## Table: minimum direct gap and ionisation energy for films that contain zinc

We calculate minimum direct gap and ionisation energy for 6 films that contain zinc with WC, using GPAW 26.7.0, and list them below. All structures were relaxed with PBE before these calculations.

```
crystal,crystal structure,film,minimum direct gap (eV),ionisation energy (eV)
Zn2SeS(11-20),R3m,4.0 Å,2.83,6.034
MgZn2CdTe4(010),Cm,4.5 Å,2.48,5.556
ZnS(10-10),wurtzite,16.7 Å,2.04,6.094
MgZnO2(11-20),R3m,8.2 Å,1.97,5.607
ZnTe(10-10),wurtzite,15.1 Å,1.43,5.241
ZnSe2(110),Pa-3,9.0 Å,0.88,5.165
```

Of all entries, Zn2SeS(11-20) has the largest minimum direct gap, 2.83 eV, and ZnSe2(110) the smallest, 0.88 eV. Sorting by minimum direct gap roughly sorts by ionisation energy too: the larger the minimum direct gap, the higher the ionisation energy, on the whole. Exceptions exist, among them Zn2SeS(11-20) and ZnS(10-10). The minimum direct gap of Zn2SeS(11-20) is larger (2.83 eV versus 2.04 eV), while its ionisation energy is lower (6.034 eV versus 6.094 eV).